**Worked example: ionisation energy, band gap and electron affinity of films that contain zinc**

For this exercise, 8 films that contain zinc were calculated with PBE+D3 in SIESTA 5.4.2, and the table gives their ionisation energy, band gap and electron affinity. A relaxation with PBE preceded these calculations and provided the crystal structures.

```
crystal	crystal structure	film	ionisation energy (eV)	band gap (eV)	electron affinity (eV)
InGaZnO4(11-20)	R3m	8.4 Å	6.07	1.371	4.703
Zn4CdSe4S(100)	Imm2	8.2 Å	5.89	2.047	3.847
Zn2TeS(11-20)	R3m	4.1 Å	5.69	3.097	2.592
Zn2Cd3TeSe4(010)	Cm	4.3 Å	5.64	2.326	3.312
MgZnO2(11-20)	P3m1	6.6 Å	5.56	2.330	3.226
ZnHgTeS(11-20)	R3m	4.3 Å	5.46	2.079	3.381
ZnCd2Te3(100)	I-4m2	4.6 Å	5.36	2.202	3.159
ZnGeN2(100)	Pna2_1	8.3 Å	5.28	1.167	4.111
```

The largest electron affinity in the table is that of InGaZnO4(11-20), at 4.703 eV. At the other end stands Zn2TeS(11-20), with 2.592 eV. On the whole, the band gap decreases as the electron affinity increases.

A case that runs against it is InGaZnO4(11-20), whose electron affinity of 4.703 eV exceeds the 4.111 eV of ZnGeN2(100), while its band gap of 1.371 eV is larger than the value for ZnGeN2(100), 1.167 eV. If we separate the 4 crystals that contain tellurium from the rest, the mean electron affinity is 3.111 eV for the first group and 3.972 eV for the second.